## Density and estimated Vickers hardness of crystals that contain antimony

For 13 crystals that contain antimony, the density and estimated Vickers hardness were calculated with MACE-MPA-0+D3(BJ) using MACE, and the results are given below. No calculation is needed for the mean atomic mass, which follows from the formula.

```
crystal         structure  density (g/cm³)  mean atomic mass (u)  estimated Vickers hardness (GPa)
Al4SbAsP2             R3m            3.376                 45.82                               5.2
Al3Ga3SbAs5            Cm            4.600                 65.54                               4.9
Ga6SbAs5             P3m1            5.310                 76.23                               4.9
AlGa3SbAs3            R3m            5.005                 72.83                               4.6
Ga3SbAs2               Pm            5.394                 80.13                               4.4
AlGa5Sb4As2            C2            5.274                 84.37                               4.2
AlGa3In2Sb2As4         Cm            5.253                 84.08                               4.0
AlGa3In2Sb6            Cm            5.421                 99.70                               3.5
Al2GaInSb4          P-4m2            4.987                 90.69                               3.5
In3SbP2                Cc            5.168                 88.03                               3.5
Al3In3Sb3As2P          Cm            4.856                 80.96                               3.4
Al2In2Sb3P           Pmm2            4.862                 84.98                               3.3
AlGaIn2Sb3As           Pm            5.297                 95.82                               3.2
```

A higher estimated Vickers hardness is, as a rule, accompanied by a lower mean atomic mass. AlGa3In2Sb6 and Al2In2Sb3P go against this tendency. The estimated Vickers hardness of AlGa3In2Sb6 is higher (3.5 GPa against 3.3 GPa), yet its mean atomic mass is higher: 99.70 u against 84.98 u. Al4SbAsP2 has the highest estimated Vickers hardness, 5.2 GPa, while AlGaIn2Sb3As has the lowest, 3.2 GPa.